Computed values of band gaps for crystals of space group P3m1

The following table gives 11 crystals of space group P3m1 together with their band gaps, as obtained from HSE03 calculations run in VASP. Keep in mind that a different method, PBEsol, was used to relax the crystal structures before these calculations were done. The column with the mean atomic mass follows from the formula alone, not from the calculations.

| crystal | mean atomic mass (u) | band gap (eV) |
|---|---|---|
| LaScO3 | 46.4 | 4.9 |
| MgZnSe2 | 61.9 | 2.6 |
| YScInN3 | 48.5 | 2.0 |
| AlIn2P3 | 58.3 | 1.9 |
| Cd2SeS | 84.0 | 1.6 |
| Al2InAs2P | 58.3 | 1.5 |
| ZnCdHgTe3 | 126.9 | 0.8 |
| ScAuSe2 | 100.0 | 0.6 |
| AlGa5As2N4 | 48.5 | 0.0 |
| InAuSb2 | 138.8 | 0.0 |
| Al3PN2 | 23.3 | 0.0 |

If you compare the band gap with the mean atomic mass crystal by crystal, no clear trend appears. Taking the mean band gap of the 3 crystals that contain scandium gives 2.5 eV, and the same mean for all the others gives 1.1 eV.